A table of crystals that contain silicon with Young's modulus, transverse speed of sound and longitudinal speed of sound

The Young's modulus, transverse speed of sound and longitudinal speed of sound below are computed values. We got them with PBEsol in the unnamed code, for 16 crystals that contain silicon. One column doesn't come from the calculations: the mean atomic mass. You get that from the formula.

```
crystal        structure  Young's modulus (GPa)  mean atomic mass (u)  transverse speed of sound (km/s)  longitudinal speed of sound (km/s)
Hf2SiGeO8           Cmm2                 315.03                 48.81                              4.01                                7.14
ZnCu2SiSe2S2          C2                  88.60                 55.33                              2.64                                5.13
ZnAg2SiSe2S2          C2                  54.58                 66.41                              1.99                                4.26
Ti2TaSi6            C222                 330.96                 49.47                              4.90                                7.79
Sr2HfSiO6          Fm-3m                 299.90                 47.78                              4.18                                7.20
ZnSiP2             P-4m2                 135.16                 38.85                              3.94                                6.91
Zr2TiSi2          P4/mbm                 241.69                 57.30                              4.23                                7.10
Ca6SiGeO2         P4/mmm                 126.21                 37.32                              4.20                                6.67
HfSi7C8               Pm                 313.39                 29.45                              5.31                                9.16
W2MoSi6             Fmmm                 460.00                 70.24                              4.75                                7.50
Zr2TaSiC4           P3m1                 138.17                 54.94                              2.79                                6.05
Ir3Si         Cu3Au type                 392.49                151.19                              2.86                                5.37
TiWSi4              F222                 325.56                 57.34                              4.37                                7.22
NbMoSi4             Cmmm                 378.26                 50.20                              5.17                                8.30
TaNbW2Si8            P-1                 401.44                 72.18                              4.44                                7.10
Al2SiO5             Cmcm                 310.15                 20.26                              5.81                               10.32
```

- For the transverse speed of sound, the two ends are Al2SiO5 at 5.81 km/s and ZnAg2SiSe2S2 at 1.99 km/s.
- Put the longitudinal speed of sound next to the transverse speed of sound. Mostly, when one goes up, so does the other.
- But look at Sr2HfSiO6 and TaNbW2Si8. Sr2HfSiO6 has the higher longitudinal speed of sound, 7.20 km/s against 7.10 km/s. Yet its transverse speed of sound is lower: 4.18 km/s against 4.44 km/s.
- Mean transverse speed of sound: 2.86 km/s for the 3 crystals that contain zinc, 4.39 km/s for the others.